Comparison of films that contain tellurium by surface energy and mean nearest-neighbour distance

Here you will find 10 films that contain tellurium with their surface energy and mean nearest-neighbour distance, each value calculated using PET-OMAD-S as implemented in UPET.

```
crystal            crystal structure    film  surface energy (J/m²)  mean nearest-neighbour distance (Å)
PdTeSe(11-20)                   P3m1   7.9 Å                    0.8                               2.5457
Pb2TeSe(11-20)                  R-3m   6.6 Å                    0.6                               3.0189
SnPb2Te2Se(10-10)              P-3m1   3.8 Å                    0.5                               2.9018
Zn5TeSe2S2(100)                 Imm2   6.0 Å                    0.4                               2.3592
MgTe(10-10)                   P6_422   6.5 Å                    0.4                               2.7003
Zn4CdTe5(11-20)                  R3m   6.5 Å                    0.3                               2.6099
ZnCd2Te3(010)                   Imm2   6.7 Å                    0.3                               2.6819
Mg2Cd3Te5(11-20)                 R3m   9.2 Å                    0.3                               2.7557
ZnCd2Te2S(010)                    Cm   4.4 Å                    0.3                               2.4398
Cs2Te(001)                      Pnma  11.4 Å                    0.2                               3.6483
```

Within this table, the surface energy and the mean nearest-neighbour distance look unrelated. For the 4 entries that contain selenium, the surface energy averages 0.6 J/m². For all other entries the average is 0.3 J/m².